Computed distance to the site's neighbours, change in volume per atom and density of states near the Fermi level of selected point defects in crystals that contain platinum

For 8 point defects in crystals that contain platinum, the distance to the site's neighbours, change in volume per atom and density of states near the Fermi level were calculated with r2SCAN, using the unnamed plane-wave code, and are listed in the table.

\begin{tabular}{lrrrrr}
\hline
crystal & crystal structure & defect & mean distance to neighbours (Å) & change in volume (\%) & DOS within 0.4 eV of the Fermi level (states/eV per atom) \\
\hline
Al3Pt2 & P-3m1 & Zn-doped, cell of 45 atoms & 2.80 & 0.01 & 0.2 \\
Pt3Rh & Cu3Au type & 16.7\% Pd & 2.76 & -0.45 & 1.5 \\
Pt & fcc & Mg-doped, cell of 27 atoms & 2.76 & -0.18 & 1.3 \\
Pt5Rh3 & I4/mmm & 5\% Zn & 2.72 & -0.45 & 1.4 \\
CoPtSiGe & Pmc2\_1 & Ga-doped, cell of 32 atoms & 2.64 & 1.94 & 0.3 \\
Co13Pt3 & P-6m2 & Ga-doped, cell of 48 atoms & 2.58 & -0.46 & 0.8 \\
BaPtSi3 & I4mm & Pd-doped, cell of 25 atoms & 2.52 & 0.26 & 0.3 \\
CoPtO2 & R-3m & F-doped, cell of 28 atoms & 2.01 & 1.33 & 0.3 \\
\hline
\end{tabular}

Among these crystals, Pt3Rh with 16.7% Pd has the highest density of states near the Fermi level (1.5 states/eV per atom) and Zn-doped Al3Pt2 the lowest (0.2 states/eV per atom). On the whole, the density of states near the Fermi level and the change in volume per atom move in opposite directions: a higher density of states near the Fermi level mostly goes with a smaller change in volume per atom.

One exception is Ga-doped CoPtSiGe. Its density of states near the Fermi level of 0.3 states/eV per atom is higher than the 0.2 states/eV per atom of Zn-doped Al3Pt2, but its change in volume per atom, 1.94 %, is larger than that of Zn-doped Al3Pt2, 0.01 %. The mean density of states near the Fermi level is 0.5 states/eV per atom among the 3 crystals that contain cobalt and 0.9 states/eV per atom among those that do not.